We collect here the formation energy, band gap, mean nearest-neighbour distance and density of 9 crystals that contain bromine. Each value was computed with LDA using VASP.

```
crystal    structure  formation energy (eV/atom)  band gap (eV)  mean nearest-neighbour distance (Å)  density (g/cm³)
Cs4BrCl3        Pmmm                      -2.137            4.6                               3.4482            4.582
Rb4BrCl3        Pmmm                      -2.077            4.5                               3.2860            3.877
K4BrCl3         Pmmm                      -2.056            4.4                               3.1559            2.824
Na4BrCl3        Pmmm                      -1.789            3.3                               2.8269            2.845
CsPbBr3         Amm2                      -1.534            1.4                               3.0547            5.178
Tl2IBr        P4/mmm                      -0.852            1.1                               3.3022            7.069
CsPbIBrCl       Pmmm                      -1.469            1.0                               3.1067            4.863
Cd2AsBr          R3m                      -0.335            0.0                               2.5962            5.424
Zn2IBr3        P-6m2                      -0.765            0.0                               2.5287            4.829
```

Where the formation energy is higher, the density is usually higher as well. A counterexample is found in K4BrCl3 and Cs4BrCl3. With -2.056 eV/atom against -2.137 eV/atom, K4BrCl3 has the higher formation energy. With 2.824 g/cm³ against 4.582 g/cm³, its density is still lower than that of Cs4BrCl3. At 7.069 g/cm³, the density of Tl2IBr is the highest in the set. At 2.824 g/cm³, that of K4BrCl3 is the lowest. Compared with measured values, band gaps from LDA are usually too small.